**Calculated band gaps of crystals that contain fluorine**

The following table summarises calculated band gaps for 16 crystals that contain fluorine, obtained with PBE in GPAW. The crystal structures were not relaxed with the method used for the properties but, in a preceding step, with r2SCAN. Unlike the other columns, the mean atomic mass does not come from the calculations. It is fixed by the formula of each crystal.

```
crystal  structure  band gap (eV)  mean atomic mass (u)
BeF2        P3_121            8.5                  15.7
BeF2      fluorite            6.2                  15.7
ZnBe2F6       C222            6.0                  21.9
ScHgF4        R-3m            0.0                  53.6
Y3CF5        P-62m            1.3                  41.5
Ta2F          Fmmm            0.0                 127.0
YF3      ReO3 type            7.2                  36.5
Sr2OF2        Cmmm            2.9                  45.8
BaZnAsF     P4/nmm            0.3                  74.2
Cd2H3F       Pn-3m            0.0                  41.1
Pb2OF2        Cmmm            1.4                  93.7
YSeF          R-3m            2.6                  62.3
Cd2HF3       Pn-3m            2.8                  47.1
ZnF2        P6_222            4.1                  34.5
AlF3     ReO3 type            7.8                  21.0
ScTlF4      P4/mmm            4.5                  54.2
```

For ScHgF4 and ScTlF4, the mean atomic mass takes almost the same value (53.6 u and 54.2 u), whereas the band gap clearly does not (0.0 eV and 4.5 eV). The mean atomic mass and the band gap broadly move in opposite directions. Where the mean atomic mass is higher, the band gap is usually smaller. Comparing YSeF with Cd2H3F shows a departure from the tendency: YSeF has the higher mean atomic mass (62.3 u versus 41.1 u) but the larger band gap (2.6 eV versus 0.0 eV). For the 3 crystals that contain beryllium, the band gap averages 6.9 eV. The remaining entries average 2.7 eV.